This table brings together 11 scandium-doped crystals and reports their substitution energy, change in volume per atom, distance to the site's neighbours and maximum gap near the Fermi level, which we compute with r2SCAN in VASP.

| crystal | crystal structure | defect | substitution energy (eV) | change in volume (%) | mean distance to neighbours (Å) | max. gap near the Fermi level (eV) |
|---|---|---|---|---|---|---|
| ZrO2 | P4_2/nmc | Sc-doped, cell of 24 atoms | 3.059 | -0.1 | 2.10 | 4.380 |
| ZrHfO4 | Pmn2_1 | Sc-doped, cell of 24 atoms | 2.754 | 0.0 | 2.12 | 4.293 |
| La2O3 | Ia-3 | Sc-doped, cell of 40 atoms | 0.463 | -2.4 | 2.21 | 3.723 |
| LuVO4 | I4_1/a | Sc-doped, cell of 24 atoms | 0.785 | -2.0 | 2.26 | 2.845 |
| Ba2SrTi3O9 | Amm2 | Sc-doped, cell of 30 atoms | 1.570 | 1.7 | 2.10 | 2.523 |
| BaH2 | Pnma | Sc-doped, cell of 24 atoms | 1.230 | -7.7 | 2.37 | 2.337 |
| AlAgO2 | R-3m | Sc-doped, cell of 28 atoms | -0.621 | 3.4 | 2.08 | 1.966 |
| Al2Ga3InN6 | Pm | Sc-doped, cell of 24 atoms | -0.068 | 2.9 | 2.07 | 1.872 |
| InP | zinc blende | Sc-doped, cell of 32 atoms | -1.401 | 0.2 | 2.56 | 1.319 |
| ZrSiC2 | P3m1 | Sc-doped, cell of 32 atoms | 0.946 | -0.5 | 2.17 | 1.136 |
| Ti2Si3C5 | P3m1 | Sc-doped, cell of 30 atoms | 1.591 | 1.4 | 2.16 | 0.967 |

The change in volume per atom and the distance to the site's neighbours mostly move in opposite directions in this table. One exception involves Sc-doped InP and Sc-doped La2O3. Although Sc-doped InP has the larger change in volume per atom, with 0.2 % against -2.4 %, its distance to the site's neighbours of 2.56 Å is larger than that of Sc-doped La2O3, 2.21 Å. A further exception involves Sc-doped Ti2Si3C5 and Sc-doped ZrO2. The change in volume per atom of Sc-doped Ti2Si3C5 is larger than that of Sc-doped ZrO2 (1.4 % versus -0.1 %), but the distance to the site's neighbours of Sc-doped Ti2Si3C5, at 2.16 Å, is larger than the 2.10 Å of Sc-doped ZrO2. Sc-doped Al2Ga3InN6 has the smallest distance to the site's neighbours of the set and Sc-doped InP the largest, with 2.07 Å and 2.56 Å. The defect energies refer to neutral defects, with atoms exchanged with the pure elements.